# Results for point defects in crystals that contain zirconium: change in volume per atom, density of states near the Fermi level and distance to the site's neighbours

The following table presents the change in volume per atom, density of states near the Fermi level and distance to the site's neighbours of 10 point defects in crystals that contain zirconium, as calculated with PBEsol using GPAW 26.7.0.

\begin{tabular}{lrrrrr}
\hline
crystal & crystal structure & defect & change in volume (\%) & DOS within 0.4 eV of the Fermi level (states/eV per atom) & mean distance to neighbours (Å) \\
\hline
K2ZrWO6 & P4/mmm & Sb-doped, cell of 40 atoms & -1.894 & 0.030 & 1.9946 \\
ZrTa2C3 & C2/m & 25\% W & -1.359 & 0.315 & 2.2269 \\
Zr2CS & P6\_3/mmc & Se-doped, cell of 32 atoms & 0.829 & 0.225 & 2.7020 \\
ZrN & I4/mmm & 25\% C, −0.75\% biaxial strain in the (001) plane & 1.055 & 0.281 & 2.2750 \\
ZrCo2Si2 & I4/mmm & Ru-doped, cell of 25 atoms & 1.688 & 0.562 & 2.2952 \\
ZrHf2TiSi4 & Pm & 25\% Y, +4.5\% biaxial strain in the (001) plane & 1.937 & 0.375 & 2.8107 \\
Zr4Ge3Sn & P3m1 & 16.7\% Sb, +2.4\% biaxial strain in the (0001) plane & 1.951 & 0.798 & 2.9114 \\
ZrHf2TiN4 & Pmmm & 25\% C & 1.985 & 0.313 & 2.2226 \\
Zr5Ge3 & P6\_3/mcm & 16.7\% Sn & 2.421 & 0.525 & 2.9921 \\
Li2ZrRh4Bi & R-3m & 25\% Ag & 5.508 & 0.418 & 2.9840 \\
\hline
\end{tabular}

A larger change in volume per atom is, for the most part, accompanied by a larger distance to the site's neighbours. ZrHf2TiN4 with 25% C and Se-doped Zr2CS do not follow the tendency. The change in volume per atom is 1.985 % for ZrHf2TiN4 with 25% C and 0.829 % for Se-doped Zr2CS, so larger for ZrHf2TiN4 with 25% C, while the distance to the site's neighbours of ZrHf2TiN4 with 25% C (2.2226 Å) is smaller than that of Se-doped Zr2CS (2.7020 Å).